### Mean nearest-neighbour distance, elastic constant C11, elastic constant C44 and elastic constant C13 for crystals of space group P6_222

This table holds calculated mean nearest-neighbour distance, elastic constant C11, elastic constant C44 and elastic constant C13 for 7 crystals of space group P6_222. The method was PET-OMat-S, and the program was UPET.

```
crystal	mean nearest-neighbour distance (Å)	C11 (GPa)	C44 (GPa)	C13 (GPa)
Al2Sn	3.002	70	3.4	43.6
CrSn2	2.885	90	23.7	66.1
Mg2Pd	2.756	110	15.9	39.5
MoPb2	2.994	118	39.4	83.3
Mg2Pt	2.746	139	19.6	42.6
MoSi2	2.560	381	132.9	126.1
WSi2	2.578	396	121.8	150.7
```

A larger mean nearest-neighbour distance usually goes with a lower elastic constant C11 in this table. Not all pairs follow the trend. MoPb2 has a larger mean nearest-neighbour distance than CrSn2 (2.994 Å vs. 2.885 Å). Its elastic constant C11 is higher, though: 118 GPa vs. 90 GPa. The mean nearest-neighbour distance is largest for Al2Sn and smallest for MoSi2. The two values are 3.002 Å and 2.560 Å.